### Computed mean nearest-neighbour distance, formation energy and band gap for a set of crystals of space group P-4m2 that contain nitrogen

In this example, 14 crystals of space group P-4m2 that contain nitrogen are compared. Their mean nearest-neighbour distance, formation energy and band gap were calculated with r2SCAN, using GPAW 26.7.0.

| crystal | mean nearest-neighbour distance (Å) | formation energy (eV/atom) | band gap (eV) |
|---|---|---|---|
| Pt2IN | 2.23 | 0.6381 | 0.00 |
| Pt2BrN | 2.18 | 0.4073 | 0.00 |
| Pt2NCl | 2.14 | 0.2546 | 0.00 |
| B2AsN | 1.78 | 0.0501 | 0.15 |
| In3BP2N2 | 2.13 | −0.0333 | 0.00 |
| InBN2 | 1.78 | −0.0620 | 1.14 |
| In4SbP2N | 2.48 | −0.1134 | 0.00 |
| Al4SbP2N | 2.27 | −0.5413 | 0.56 |
| InAlN2 | 1.98 | −0.7738 | 1.55 |
| Al3BP2N2 | 1.96 | −0.8669 | 0.75 |
| YGaN2 | 2.08 | −0.9518 | 0.78 |
| GaAlN2 | 1.91 | −1.0959 | 3.35 |
| Hf8N5 | 2.22 | −1.4818 | 0.00 |
| ScAlN2 | 1.97 | −1.6073 | 2.58 |

- In general, the mean nearest-neighbour distance tends to be smaller where the band gap is larger. This is a tendency, not a strict rule.
- An exception to this tendency is formed by Al4SbP2N and In3BP2N2. The band gap of Al4SbP2N is larger (0.56 eV against 0.00 eV), yet its mean nearest-neighbour distance (2.27 Å) is larger than that of In3BP2N2 (2.13 Å).
- Another exception is seen when InAlN2 is compared with B2AsN. Although the band gap of InAlN2 is larger (1.55 eV versus 0.15 eV), the mean nearest-neighbour distance of InAlN2 is larger, with 1.98 Å against 1.78 Å.